### Computed minimum direct gaps across crystals of space group P-3m1

This brief covers 11 crystals of space group P-3m1. Their minimum direct gaps were calculated with r2SCAN+D3(BJ), run in GPAW. Each structure had first been relaxed with PBE+D3(BJ). The mean atomic mass column follows directly from each formula and was not calculated.

| crystal | minimum direct gap (eV) | mean atomic mass (u) |
|---|---|---|
| In2SeS | 0.97 | 85.17 |
| GaInS2 | 1.42 | 62.17 |
| Al2SeS | 2.73 | 41.25 |
| CdI2 | 2.74 | 122.07 |
| Mg3H4Se5 | 3.15 | 39.32 |
| GeO2 | 3.68 | 34.88 |
| MgB2Cl8 | 4.09 | 29.96 |
| CaH2O2 | 4.92 | 14.82 |
| MgH2O2 | 5.31 | 11.66 |
| MgB2H8 | 5.37 | 4.91 |
| Li2MgO2 | 6.07 | 14.04 |

Values of minimum direct gap range from 0.97 eV for In2SeS to 6.07 eV for Li2MgO2. As a tendency, a higher mean atomic mass goes with a smaller minimum direct gap. Compare CdI2 with GaInS2: the mean atomic mass is 122.07 u against 62.17 u, so higher for CdI2, while the minimum direct gap of CdI2 is larger, 2.74 eV against 1.42 eV.